**Change in volume per atom and substitution energy of nitrogen-doped crystals: calculated values**

For 18 nitrogen-doped crystals, the change in volume per atom and substitution energy were calculated with SevenNet-0+D3(BJ), using SevenNet. The results are collected in the following table.

| crystal | crystal structure | defect | change in volume (%) | substitution energy (eV) |
|---|---|---|---|---|
| GaInTeSe | R3m | N-doped, +1% biaxial strain in the (0001) plane, cell of 28 atoms | -2.76 | 1.987 |
| HgO | Pnma | N-doped, cell of 32 atoms | -1.77 | 3.274 |
| TiSnSeS3 | P3m1 | N-doped, +1.6% biaxial strain in the (0001) plane, cell of 24 atoms | -0.67 | 2.287 |
| ZrHf2Se4S2 | Cm | N-doped, cell of 27 atoms | -0.12 | 0.530 |
| InCuO2 | R-3m | N-doped, cell of 28 atoms | -0.12 | 3.575 |
| Gd2O3 | Ia-3 | N-doped, cell of 40 atoms | 0.06 | 4.806 |
| ZnCdSiO4 | I2_12_12_1 | N-doped, cell of 28 atoms | 0.08 | 4.641 |
| LiNbO2 | P6_3/mmc | N-doped, cell of 32 atoms | 0.31 | 2.853 |
| HfZn2O4 | spinel | N-doped, cell of 28 atoms | 0.33 | 4.445 |
| Cu2PHO5 | Pnnm | N-doped, cell of 36 atoms | 0.40 | 3.716 |
| Y4ZnP4O | P-43m | N-doped, cell of 40 atoms | 0.49 | 3.908 |
| TiSi2O6 | C2 | N-doped, cell of 36 atoms | 0.61 | 4.972 |
| Sr2HfTiO6 | I4/m | N-doped, cell of 30 atoms | 0.63 | 4.865 |
| Mg2ZnO3 | Immm | N-doped, cell of 30 atoms | 0.64 | 4.503 |
| SrTiO3 | cubic perovskite | N-doped, cell of 40 atoms | 0.64 | 4.759 |
| HfO2 | P4_2/mnm | N-doped, cell of 24 atoms | 0.88 | 5.314 |
| Ba3Sr3P4O16 | C2/m | N-doped, cell of 26 atoms | 1.20 | 5.092 |
| Na4SeSO8 | F222 | N-doped, cell of 28 atoms | 1.36 | 4.573 |

The highest substitution energy in the table was that of N-doped HfO2, 5.314 eV, and the lowest was that of N-doped ZrHf2Se4S2, 0.530 eV. The substitution energy and the change in volume per atom went largely together: a higher substitution energy usually came with a larger change in volume per atom. This did not hold for N-doped Gd2O3 and N-doped Y4ZnP4O. The substitution energy of N-doped Gd2O3 was higher (4.806 eV against 3.908 eV), while its change in volume per atom was smaller (0.06 % against 0.49 %). N-doped TiSi2O6 and N-doped Na4SeSO8 also ran against the tendency. N-doped TiSi2O6 had the higher substitution energy, 4.972 eV against 4.573 eV, but its change in volume per atom was smaller, 0.61 % compared with 1.36 %. Each defect was neutral, and its energy was taken relative to the pure elements with which atoms were exchanged.